The table below lists the elastic constant C33, volume per atom and elastic constant C11 of 8 crystals of space group P4/nmm. All values were calculated with PBEsol using the unnamed code.

| crystal | C33 (GPa) | volume per atom (Å³) | C11 (GPa) |
|---|---|---|---|
| TiCuW | 316.08 | 14.314 | 320.1 |
| RuSiGe | 359.33 | 14.997 | 265.6 |
| KLaHfO4 | 128.77 | 15.488 | 178.7 |
| NaMnP | 49.73 | 16.090 | 107.8 |
| NbPd | 296.58 | 16.173 | 225.4 |
| YMnAl | 110.85 | 19.723 | 136.4 |
| LaGaRu | 84.81 | 22.075 | 150.6 |
| LaAgSb2 | 81.47 | 25.516 | 120.5 |

The elastic constant C33 ranges from 49.73 GPa for NaMnP to 359.33 GPa for RuSiGe. Crystals with a higher elastic constant C33 tend to have a higher elastic constant C11 as well.

Comparison of RuSiGe with TiCuW shows a departure from this pattern. The elastic constant C33 of RuSiGe is higher (359.33 GPa compared with 316.08 GPa), whereas its elastic constant C11 is lower (265.6 GPa compared with 320.1 GPa). Averaged over the 3 crystals that contain lanthanum, the elastic constant C33 amounts to 98.35 GPa. For the rest of the table the corresponding mean is 226.51 GPa.